### Calculated minimum optical phonon frequency, maximum zone-centre phonon frequency without LO shift and bulk modulus for crystals that contain titanium

The minimum optical phonon frequency, maximum zone-centre phonon frequency without LO shift and bulk modulus in the following table were computed in the chgnet package with CHGNet 0.3.0, for 13 crystals that contain titanium.

```
crystal,min. optical phonon at Γ (cm⁻¹),"max. phonon at Γ, no LO shift (cm⁻¹)",bulk modulus (GPa)
Li2TiTeO6 (Pmm2),94,755.67,91.70
Ti2MnSnO6 (R3),91,682.91,113.20
Ti2FeRuO6 (R3),73,466.24,142.22
Hf2TiNbO8 (P-42m),70,693.53,210.45
Hf2TiNbO8 (P2),65,664.57,143.66
TiWO5 (Pmn2_1),19,878.98,145.91
Hf2TiNbO8 (Cm),19,728.92,132.91
La2TiNiO6 (P4/mmm),-27,635.62,164.36
HfTi2NbO8 (C2/m),-30,614.75,175.91
TiV3O8 (P2/m),-80,683.61,191.31
TiO2 (rutile),-110,796.79,196.98
MgTiO3 (Imma),-209,678.36,183.21
TiAg2MoO6 (P4/mmm),-214,733.88,165.13
```

The bulk modulus ranges from 91.70 GPa for Li2TiTeO6 to 210.45 GPa for Hf2TiNbO8 (P-42m). Crystals with a higher minimum optical phonon frequency mostly have a lower bulk modulus. Compare Hf2TiNbO8 (P-42m) and TiAg2MoO6: the minimum optical phonon frequency is higher for Hf2TiNbO8 (P-42m) (70 cm⁻¹, against -214 cm⁻¹), but the bulk modulus is higher (210.45 GPa, against 165.13 GPa).

A negative entry in the phonon frequencies is not an error. It marks an imaginary frequency, which means this form of the structure is not stable.